Table of lattice parameters a for crystals of space group P4mm that contain nitrogen

The lattice parameters a in this table were calculated for 8 crystals of space group P4mm that contain nitrogen with PBEsol. The calculations were run in SIESTA 5.4.2. Unlike the other columns, the mean atomic mass comes from the formula alone and not from the calculations.

```
crystal	mean atomic mass (u)	a (Å)
YSc4InN6	38.97	3.240
YScAl2N4	30.48	3.197
YSc4AlN6	31.65	3.195
YSc4GaN6	35.21	3.194
ScAl2InN4	33.72	3.106
Ta3W3N4	115.04	3.025
ScAl2GaN4	28.08	3.008
CrAlW2N2	79.11	2.893
```

The lattice parameter a is largest for YSc4InN6 and smallest for CrAlW2N2, with values of 3.240 Å and 2.893 Å. No clear connection between the mean atomic mass and the lattice parameter a can be seen among these crystals.